# On the density of states near the Fermi level and work function of films with (100) faces

The table below lists the density of states near the Fermi level and work function of 16 films with (100) faces, as calculated with AM05 in SIESTA. The crystal structures had been relaxed with PBEsol before these calculations were made.

```
crystal,crystal structure,film,DOS within 0.2 eV of the Fermi level (states/eV per atom),work function (eV)
SiC(100),Ama2,4.3 Å,0.249,4.706
Ag3Sn(100),Pmmn,9.5 Å,0.264,4.341
RbMnTe2(100),I-4m2,4.3 Å,0.301,4.222
AgAuPdSn(100),Pmn2_1,9.4 Å,0.404,4.611
BaPtSi3(100),I4mm,8.8 Å,0.411,3.375
WP2(100),C2/m,11.1 Å,0.419,4.595
In4Au(100),C2/m,6.0 Å,0.442,3.794
YRu2P2(100),I4/mmm,8.0 Å,0.558,3.928
TiTaSi3Ge(100),C2,8.4 Å,0.567,4.173
Ti2N(100),I4_1/amd,8.2 Å,0.622,2.724
RhGe(100),Pnma,8.5 Å,0.658,4.502
Ta2WMo2(100),C2/m,13.0 Å,0.683,3.552
InNi2Sb(100),Pmn2_1,3.8 Å,0.780,4.103
LaFeGe3(100),I4mm,6.5 Å,0.821,3.719
Ti2Pd(100),I4/mmm,6.2 Å,1.161,3.110
NbMo(100),Cmmm,9.6 Å,1.244,3.196
```

- Of the crystals in the table, NbMo(100) had the highest density of states near the Fermi level, at 1.244 states/eV per atom, and SiC(100) the lowest, at 0.249 states/eV per atom.
- A smaller work function was usually found in the crystals whose density of states near the Fermi level was higher.
- This tendency did not hold for RhGe(100) and BaPtSi3(100). Although RhGe(100) had the higher density of states near the Fermi level (0.658 states/eV per atom against 0.411 states/eV per atom), its work function of 4.502 eV was larger than the 3.375 eV of BaPtSi3(100).
- A further exception was LaFeGe3(100): its density of states near the Fermi level of 0.821 states/eV per atom was higher than that of Ti2N(100) (0.622 states/eV per atom), yet its work function (3.719 eV) was larger than the 2.724 eV found for Ti2N(100).